**Crystals that contain selenium: band gap, density and effective hole mass**

For 9 crystals that contain selenium, the table gives the band gap, density and effective hole mass as r2SCAN calculations in VASP yield them.

```
crystal            band gap (eV)  density (g/cm³)  hole mass (mₑ)
Tl2CdSe2O6 (R-3m)            3.5             6.86             1.3
LaSc3Se6 (Imm2)              1.0             4.80             0.5
Al3InAg4Se8 (C2)             1.3             5.15             0.5
Mg3Zn5Se8 (Pm)               2.3             4.45             0.4
MgCd3Se4 (Amm2)              1.4             4.98             0.4
MgPbTeSe (R3m)               0.8             6.56             0.3
ZnCu2SnSeS3 (C2)             0.4             4.90             0.2
Zn2TeSe (R3m)                1.0             5.47             0.2
MgCdHg2Se4 (Pmm2)            0.6             6.21             0.2
```

Tl2CdSe2O6 has the highest density in the table, 6.86 g/cm³, and Mg3Zn5Se8 the lowest, 4.45 g/cm³. The band gap varies from crystal to crystal without any evident link to the density. Averaged over the 3 crystals that contain zinc, the density comes to 4.94 g/cm³, compared with 5.76 g/cm³ for the rest.